## Zirconium-doped crystals compared by substitution energy, change in volume per atom and distance to the site's neighbours

The table lists the substitution energy, change in volume per atom and distance to the site's neighbours of 9 zirconium-doped crystals, calculated with PET-OMAD-S in UPET 0.3.1.

| crystal | crystal structure | defect | substitution energy (eV) | change in volume (%) | mean distance to neighbours (Å) |
|---|---|---|---|---|---|
| Y5Si3 | P6_3/mcm | Zr-doped, cell of 32 atoms | 0.1 | −1.47 | 2.9488 |
| Cu3BiSe4 | I-42m | Zr-doped, cell of 32 atoms | −2.4 | −1.14 | 2.5596 |
| Hf2CN | R-3m | Zr-doped, cell of 28 atoms | 0.1 | 0.26 | 2.3010 |
| ScN | rock salt | Zr-doped, cell of 32 atoms | −0.3 | 0.35 | 2.2201 |
| In2CdO4 | spinel | Zr-doped, cell of 28 atoms | −4.6 | 0.46 | 2.1172 |
| TiAl6Mo | P4/mmm | Zr-doped, −1.2% biaxial strain in the (001) plane, cell of 32 atoms | −0.1 | 0.78 | 2.8098 |
| NbRh | P4/mmm | Zr-doped, cell of 32 atoms | −0.5 | 0.81 | 2.8418 |
| TaNbO5 | Pm | Zr-doped, cell of 28 atoms | 0.6 | 1.55 | 2.0759 |
| Ti5Si3C | P6_3/mcm | Zr-doped, cell of 36 atoms | 0.6 | 1.56 | 2.6593 |

The data give no clear link between the change in volume per atom and the distance to the site's neighbours. Of all entries, Zr-doped Y5Si3 has the largest distance to the site's neighbours, at 2.9488 Å, and Zr-doped TaNbO5 the smallest distance to the site's neighbours, at 2.0759 Å. All defects here carry no charge, and their energies assume that atoms are exchanged with the pure elements.